For 16 crystals of space group I-42m, the volume per atom, formation energy and effective electron mass were calculated with r2SCAN in VASP 6.6.1. The values are given below.

```
crystal	volume per atom (Å³)	formation energy (eV/atom)	electron mass (mₑ)
In4SbAsP2	28.6	-0.314	0.03
AlAgHg2Te4	33.0	-0.315	0.05
In2CdSnP4	25.6	-0.270	0.07
CdCu2SnS4	21.2	-0.534	0.08
Cd4Te3Se	33.6	-0.605	0.09
Ga4SbAsP2	22.8	-0.386	0.10
Ca2GaCuTe4	35.1	-0.886	0.20
MgZn3O4	11.8	-1.970	0.25
Al4SbAsP2	23.1	-0.548	0.28
LaAl2SbO6	10.6	-2.904	0.30
Al4As3P	22.2	-0.659	0.31
CaSn2PbO6	13.1	-2.034	0.39
Ti2InAgO6	11.1	-2.372	0.39
K2CaSiO4	16.3	-2.546	0.51
ZrZnCu2Se4	23.1	-0.771	0.63
SrCaZr2O6	13.6	-3.606	0.88
```

Where the effective electron mass is larger, the formation energy is mostly lower. ZrZnCu2Se4 and LaAl2SbO6 run against this. ZrZnCu2Se4 has the larger effective electron mass (0.63 mₑ against 0.30 mₑ), but its formation energy, −0.771 eV/atom, is higher than the −2.904 eV/atom of LaAl2SbO6.